For 11 crystals of space group P3m1 that contain tin, the formation energy and lattice parameter a were calculated with LAK using VASP. The results are collected in the following table. Mean atomic masses are also listed. They follow from the formula of each crystal rather than from the calculations.

| crystal | formation energy (eV/atom) | mean atomic mass (u) | a (Å) |
|---|---|---|---|
| GeSnC4 | 1.1842 | 39.90 | 3.2311 |
| MgSnN2 | -0.4106 | 42.76 | 3.4407 |
| Ge3Sn2C3 | 0.7250 | 61.42 | 3.6447 |
| Si4GeSn | 0.1426 | 50.61 | 4.0450 |
| Si3Sn | 0.1986 | 50.74 | 4.0630 |
| CsKSn2P2 | -0.4167 | 78.56 | 4.1081 |
| Si5Sn3 | 0.2755 | 62.07 | 4.1383 |
| SiGeSn2 | 0.1354 | 84.53 | 4.3517 |
| Si3Sn2Pb3 | 0.4183 | 117.91 | 4.4832 |
| SiSn3 | 0.1692 | 96.05 | 4.5093 |
| InAuPd3Sn | -0.3790 | 124.96 | 4.6897 |

The mean atomic mass and the lattice parameter a show a broad tendency to go together. Crystals with a higher mean atomic mass mostly also have a larger lattice parameter a. A counterexample is provided by Ge3Sn2C3 and Si4GeSn. The former has the higher mean atomic mass, 61.42 u as opposed to 50.61 u, but the smaller lattice parameter a, 3.6447 Å as opposed to 4.0450 Å. Taken as a group, the 6 crystals that contain silicon have a mean lattice parameter a of 4.2651 Å, against 3.8229 Å for the rest of the table. Among the entries, InAuPd3Sn has the largest lattice parameter a, at 4.6897 Å, and GeSnC4 has the smallest lattice parameter a, at 3.2311 Å.